Calculated volume per atom, elastic constant C44 and elastic constant C12 are given here for 12 crystals that contain magnesium. The method is PET-MAD-S 1.6, and the program is UPET. No calculation enters the mean atomic mass. It is fixed by the composition.

```
crystal,volume per atom (Å³),mean atomic mass (u),C44 (GPa),C12 (GPa)
Mg4V2O9 (P-3c1),9.9,22.87,59.24,120.07
Li6Mg5Al (P3m1),20.1,15.85,13.00,17.48
MgZn2Hg3S6 (P3m1),23.3,79.10,16.86,48.90
MgZn5Hg2Te8 (P3m1),30.8,110.82,15.48,31.52
Na2Mg2SbP (P4mm),24.2,41.22,5.14,2.40
SrMgBr4 (R-3m),29.8,71.92,20.69,34.68
Mg4HfN4 (P-43m),12.9,36.86,82.58,75.64
MgZn3Bi2S (P4/mmm),25.5,95.78,15.27,23.35
Y2MgGeS6 (P-6m2),23.5,46.71,17.35,67.66
Na4MgTe2Br2 (I4/mmm),27.1,59.03,14.90,21.01
Mg2Hg2TeSe3 (P3m1),29.7,101.79,10.55,36.82
Mg4As2O9 (P-3c1),9.8,26.07,79.92,112.98
```

The table shows a tendency. As the elastic constant C12 grows, the elastic constant C44 mostly grows as well. Compare Mg2Hg2TeSe3 with MgZn3Bi2S. The elastic constant C12 of Mg2Hg2TeSe3 is higher: 36.82 GPa against 23.35 GPa. The elastic constant C44 of Mg2Hg2TeSe3 is lower: 10.55 GPa against 15.27 GPa. The elastic constant C12 ranges from 2.40 GPa for Na2Mg2SbP to 120.07 GPa for Mg4V2O9.